Calculated band gaps of crystals that contain lead

For 9 crystals that contain lead we list here the band gaps, which were obtained from calculations with r2SCAN, carried out in VASP 6.6.1. The crystal structures used here had been relaxed beforehand with PBEsol. Of the quantities in the table, only the mean atomic mass is not a calculated result, being given by the formula of each crystal.

| crystal | band gap (eV) | mean atomic mass (u) |
|---|---|---|
| Sr2ZrPbO6 (I4/m) | 2.87 | 57 |
| Si2Pb (I4/mmm) | 0.00 | 88 |
| PbSnS2 (Imma) | 0.00 | 98 |
| NiPb3P4 (I-42m) | 0.00 | 101 |
| MgPb2Se2S (Immm) | 0.94 | 105 |
| SnPbSeS (Pmm2) | 0.00 | 109 |
| PbSe (rock salt) | 0.54 | 143 |
| Pb5Te3Se2 (C2/m) | 0.72 | 158 |
| Pb3Te2Se (P-3m1) | 0.84 | 159 |

As far as this set of crystals is concerned, the band gap gives no clear indication of the mean atomic mass.